## Crystals of space group P-3m1 that contain oxygen and their volume per atom, minimum optical phonon frequency and maximum zone-centre phonon frequency without LO shift

We calculated the volume per atom, minimum optical phonon frequency and maximum zone-centre phonon frequency without LO shift of 13 crystals of space group P-3m1 that contain oxygen with rigid-ion Morse, using LAMMPS, and the results are listed below. The mean atomic mass in the table is not a calculated result. It follows directly from the formula.

| crystal | volume per atom (Å³) | min. optical phonon at Γ (cm⁻¹) | max. phonon at Γ, no LO shift (cm⁻¹) | mean atomic mass (u) |
|---|---|---|---|---|
| BaSr2MgSn2O8 | 15.91 | -140.70 | 860.60 | 50.16 |
| Ba3Ti2SnO9 | 13.21 | 116.58 | 757.47 | 51.36 |
| Mg2SnO4 | 12.41 | -143.79 | 807.65 | 33.05 |
| Ca3ZrTi2O9 | 12.26 | -122.93 | 972.17 | 30.08 |
| BaSr2Ti3O9 | 12.33 | 122.56 | 787.66 | 40.01 |
| Li2MnO2 | 9.33 | 213.54 | 629.71 | 20.16 |
| SrCaO2 | 15.34 | 83.56 | 594.98 | 39.92 |
| MgZnO2 | 9.29 | 91.05 | 719.97 | 30.42 |
| Ba2CaSn3O9 | 13.68 | -54.18 | 831.26 | 54.32 |
| Gd2O3 | 14.87 | 89.08 | 496.25 | 72.50 |
| Sc2O3 | 11.75 | -34.35 | 701.46 | 27.58 |
| ZnCu2SnO4 | 13.20 | -182.41 | 1012.15 | 46.90 |
| MgCu2SiO4 | 10.98 | -178.86 | 1089.50 | 30.43 |

- On the whole, a larger volume per atom goes with a higher mean atomic mass in this table. Expect some exceptions.
- An example that breaks the pattern: SrCaO2 (volume per atom 15.34 Å³, mean atomic mass 39.92 u) and Ba3Ti2SnO9 (volume per atom 13.21 Å³, mean atomic mass 51.36 u). Although the volume per atom of SrCaO2 is larger, its mean atomic mass is lower.
- A further counterexample: BaSr2MgSn2O8 has a larger volume per atom than Ba2CaSn3O9 (15.91 Å³ and 13.68 Å³), yet the mean atomic mass of BaSr2MgSn2O8 is lower, at 50.16 u against 54.32 u for Ba2CaSn3O9.

In the table below, a negative phonon frequency stands for an imaginary one. An imaginary frequency means the structure is not stable in this form. Calculations of this kind do not tell us whether all of these crystals can actually be made. Some of them exist only on paper.